Point defects in crystals that contain oxygen compared by maximum atomic spin moment and density of states near the Fermi level

For 12 point defects in crystals that contain oxygen, the table gives maximum atomic spin moment and density of states near the Fermi level. Everything in it was computed with WC in SIESTA. The structures themselves come from an earlier relaxation with PBEsol, not with the method used here.

| crystal | crystal structure | defect | max. spin moment of an atom (μB) | DOS within 0.4 eV of the Fermi level (states/eV per atom) |
|---|---|---|---|---|
| KLaTaFeO6 | P4mm | 8.33% N | 2.82 | 0.255 |
| Al2NiO4 | spinel | Bi-doped, cell of 28 atoms | 1.48 | 0.300 |
| NiAg2O2 | R-3m | 25% N | 0.35 | 0.335 |
| NbVO4 | P2_1/c | Nb vacancy, cell of 35 atoms | 1.51 | 0.347 |
| MgFe4GeO8 | F-43m | O vacancy (next to 3 Fe and 1 Mg), cell of 27 atoms | 3.85 | 0.434 |
| CoPtO2 | R-3m | Ag-doped, cell of 28 atoms | 0.43 | 0.441 |
| TiVO4 | Cmmm | O vacancy (next to 2 Ti and 1 V), cell of 23 atoms | 1.35 | 0.461 |
| VO2 | P4_2/mnm | W-doped, +1.6% biaxial strain in the (001) plane, cell of 24 atoms | 1.24 | 0.464 |
| CsGaRe2O6 | P4/mmm | 16.7% N | 0.33 | 0.470 |
| NbV3O8 | C2/m | W-doped, cell of 48 atoms | 1.35 | 0.494 |
| LiVO2 | P4/mmm | Pd-doped, cell of 32 atoms | 1.42 | 0.567 |
| Sr2Co2O5 | P4/mmm | 10% N | 2.02 | 0.575 |

Sr2Co2O5 with 10% N has the highest density of states near the Fermi level in the table (0.575 states/eV per atom), and KLaTaFeO6 with 8.33% N has the lowest density of states near the Fermi level (0.255 states/eV per atom). The density of states near the Fermi level and the maximum atomic spin moment don't appear to be related in any obvious way here. With 0.434 states/eV per atom and 0.441 states/eV per atom, the O vacancy in MgFe4GeO8 and Ag-doped CoPtO2 are almost level in density of states near the Fermi level. Their maximum atomic spin moment is another matter: 3.85 μB against 0.43 μB.